The table below gathers 13 crystals that contain tellurium and gives their density and volume per atom, all calculated with PBE in VASP 6.6.1.

| crystal | structure | density (g/cm³) | volume per atom (Å³) |
|---|---|---|---|
| MoTe2O9 | P-3m1 | 5.0 | 13.839 |
| TiPbTeO2 | P4/mmm | 7.3 | 18.977 |
| GeAs2Te2S2 | Imm2 | 5.0 | 25.659 |
| ZrSn3Te2S6 | Cm | 4.5 | 27.491 |
| Be2CdHgTe4 | P3m1 | 6.0 | 29.231 |
| SnBi2Te2S2 | I-4m2 | 6.7 | 30.506 |
| GeSn2Te3 | P-3m1 | 6.2 | 30.908 |
| Sb2As2Te5Se | Pm | 5.9 | 31.124 |
| Pb4Te3S | Pm-3m | 7.7 | 33.466 |
| Mg3MnTe4 | P-4m2 | 3.9 | 33.550 |
| Cd5Te3Se2 | R3m | 5.4 | 33.617 |
| BiSb3Te5Se | Cm | 6.3 | 33.981 |
| BaPbTeSe | R3m | 6.2 | 36.748 |

At one end of the range stands Pb4Te3S, whose density of 7.7 g/cm³ is the highest here. At the other end is Mg3MnTe4, with 3.9 g/cm³. No consistent relation between the density and the volume per atom emerges from these values. Density follows directly from two numbers: the mean atomic mass divided by the volume per atom. With the mass in u and the volume in Å³, multiplying by 1.6605 gives the result in g/cm³.